**Comparing crystals that contain lanthanum by band gap and effective hole mass**

Using LAK in VASP 6.6.1, we calculated the band gap and effective hole mass of 11 crystals that contain lanthanum, and the results are collected in the table below. Before any of these values were calculated, the structures were relaxed using PBE. Unlike the other columns, the mean atomic mass was not calculated but simply read off the chemical formula.

```
crystal     structure  band gap (eV)  hole mass (mₑ)  mean atomic mass (u)
La3Ti2N3O4      I-4m2            1.6           0.635                 51.54
LaYSc2O6          R32            4.7           0.874                 41.37
LaLu2YO6          R32            4.8           0.893                 67.38
LaScAl2O6         R32            4.4           1.058                 33.38
LaTaSi2O8         I-4            3.6           1.270                 42.00
LaScAl2O6        P3m1            3.7           1.380                 33.38
LaLuY2O6         P3m1            4.5           1.408                 58.77
NaLaHf2O6        Amm2            4.5           1.473                 61.49
LaScO3           P3m1            4.0           1.937                 46.37
LaB3O6             C2            5.4           3.247                 26.73
Sr2LaRuO6         R-3            1.4           3.993                 51.12
```

Knowing the band gap of a crystal in this table tells one little about its effective hole mass. The band gap spans the range from 1.4 eV for Sr2LaRuO6 to 5.4 eV for LaB3O6. These results do not reveal whether each crystal can be produced in practice. A few of them exist only on paper.